Table of formation energy and volume per atom for crystals that contain boron

For 13 crystals that contain boron, the formation energy and volume per atom were calculated with rev-vdW-DF2 using VASP 6.6.1. The results are collected in the following table.

```
crystal            formation energy (eV/atom)  volume per atom (Å³)
GaBP2 (P-6m2)                           0.464                 20.44
AlBP2 (P-6m2)                           0.407                 20.43
AlB3As4 (Pmm2)                          0.421                 19.78
Al3B5P8 (Pmm2)                          0.137                 18.34
Al4B2Sb3N3 (P3m1)                      -0.260                 15.88
GaB5Sb3N3 (P-6m2)                       1.196                 15.49
Ga2B2SbN3 (Pmm2)                        0.209                 15.03
Sc2GaBN4 (Pmm2)                        -0.491                 13.98
Al2B4SbN5 (Amm2)                       -0.436                 12.60
InB3As2N2 (P3m1)                        0.689                 12.58
Al3B5N8 (P-6m2)                        -0.560                 11.31
GaBN2 (Aem2)                           -0.685                 10.90
ScB2N3 (Amm2)                          -0.990                  9.40
```

The volume per atom and the formation energy show a broad tendency to go together. Crystals with a larger volume per atom mostly also have a higher formation energy. A counterexample is provided by Al3B5P8 and InB3As2N2. The former has the larger volume per atom, 18.34 Å³ as opposed to 12.58 Å³, but the lower formation energy, 0.137 eV/atom as opposed to 0.689 eV/atom. The comparison between AlBP2 and GaB5Sb3N3 yields an additional exception, since AlBP2 combines the larger volume per atom (20.43 Å³ versus 15.49 Å³) with a formation energy that is lower than that of GaB5Sb3N3 (0.407 eV/atom versus 1.196 eV/atom).